VASP was used with r2SCAN for all entries. The table holds outward shift of the neighbours and gap between filled and empty levels. It covers 10 point defects in crystals that contain oxygen.

```
crystal    crystal structure                                                     defect  mean outward shift of neighbours (Å)  gap between filled and empty levels (eV)
TiO2                I4_1/amd                               Ti vacancy, cell of 29 atoms                                 0.216                                     0.000
MgZn4O5                 R-3m                               Mg vacancy, cell of 39 atoms                                 0.148                                     0.000
Zr3SiO8                 Cmmm                 Zr vacancy (site 1 of 2), cell of 23 atoms                                 0.135                                     0.000
NbAlO4                 I-4m2                        Nb-on-Al antisite, cell of 30 atoms                                 0.048                                     0.000
MgZnSnO4                Imma  O vacancy (next to 1 Mg, 2 Sn and 1 Zn), cell of 27 atoms                                 0.011                                     1.575
Li2TaNbO6                 R3          Nb-on-Li antisite (site 2 of 2), cell of 40 atoms                                 0.007                                     0.709
MgAl4CdO8              F-43m        O vacancy (next to 3 Al and 1 Mg), cell of 27 atoms                                -0.015                                     2.359
ZrHfO4                 P-4m2                        Hf-on-Zr antisite, cell of 48 atoms                                -0.022                                     4.864
MnO                     R-3m                                O vacancy, cell of 27 atoms                                -0.064                                     1.344
Si3SnO8                   C2                  O vacancy (site 1 of 4), cell of 23 atoms                                -0.317                                     3.862
```

The outward shift of the neighbours and the gap between filled and empty levels tend to move in opposite directions. A larger outward shift of the neighbours usually comes with a smaller gap between filled and empty levels. An exception is the O vacancy in MgAl4CdO8 compared with the O vacancy in MnO. Its outward shift of the neighbours is larger: -0.015 Å versus -0.064 Å. Its gap between filled and empty levels is larger: 2.359 eV versus 1.344 eV.